The values in the table come from WC calculations in SIESTA 5.4.2 and give the minimum direct gaps of 11 crystals that contain zinc. The calculations start from crystal structures relaxed with PBEsol. Unlike the other values, the mean atomic mass follows from the formula and requires no calculation.

| crystal | structure | mean atomic mass (u) | minimum direct gap (eV) |
|---|---|---|---|
| ZnSb | Pbca | 94 | 0.499 |
| ZnO | P4_2/mnm | 41 | 0.931 |
| ZrZnCu2S4 | I-42m | 51 | 1.123 |
| ZnS | NiAs type | 49 | 2.080 |
| ZnS | P6_3mc | 49 | 2.401 |
| ZnS | wurtzite | 49 | 2.482 |
| Mg2Zn3S5 | R3m | 41 | 2.519 |
| ZnGa2O4 | spinel | 38 | 2.745 |
| TiZnO3 | R-3 | 32 | 3.116 |
| Mg6ZnO7 | R-3m | 23 | 3.579 |
| Mg5Zn2O7 | C2/m | 26 | 3.632 |

- On the whole, the mean atomic mass falls as the minimum direct gap rises, with some exceptions.
- An exception is ZnS (P6_3mc): its minimum direct gap of 2.401 eV is larger than that of ZnO (0.931 eV), while its mean atomic mass of 49 u is higher than that of ZnO (41 u).
- The mean minimum direct gap is 3.243 eV among the 3 crystals that contain magnesium and 1.922 eV among the others.